### A table of mean nearest-neighbour distance, density of states near the Fermi level and surface energy for films that contain carbon

The table below lists the mean nearest-neighbour distance, density of states near the Fermi level and surface energy of 9 films that contain carbon, all calculated with PBEsol in the unnamed code.

| crystal | crystal structure | film | mean nearest-neighbour distance (Å) | DOS within 0.2 eV of the Fermi level (states/eV per atom) | surface energy (J/m²) |
|---|---|---|---|---|---|
| Si5C3(11-20) | P3m1 | 7.9 Å | 1.843 | 0.223 | 1.470 |
| TiV2C2(11-20) | R-3m | 8.8 Å | 1.968 | 0.605 | 3.566 |
| Mo3P2C(10-10) | R32 | 6.2 Å | 2.205 | 0.664 | 2.511 |
| HfTaNbC3(010) | Imm2 | 11.2 Å | 2.180 | 0.407 | 1.862 |
| MoGeC2(11-20) | P3m1 | 8.0 Å | 1.937 | 0.330 | 2.043 |
| ZrTa4C5(100) | C2/m | 13.7 Å | 2.135 | 0.334 | 3.855 |
| Nb2SbC(11-20) | P6_3/mmc | 8.3 Å | 2.311 | 0.667 | 2.125 |
| Hf2CO(10-10) | R-3m | 4.7 Å | 2.116 | 0.463 | 2.566 |
| Ta3CN2(010) | Cm | 5.9 Å | 2.089 | 0.603 | 3.254 |

On the whole, mean nearest-neighbour distance and density of states near the Fermi level go together here: where the mean nearest-neighbour distance is larger, the density of states near the Fermi level is usually higher too. Counterexample: HfTaNbC3(010), mean nearest-neighbour distance 2.180 Å, density of states near the Fermi level 0.407 states/eV per atom, against TiV2C2(11-20), mean nearest-neighbour distance 1.968 Å, density of states near the Fermi level 0.605 states/eV per atom. The mean nearest-neighbour distance is larger for HfTaNbC3(010), the density of states near the Fermi level lower.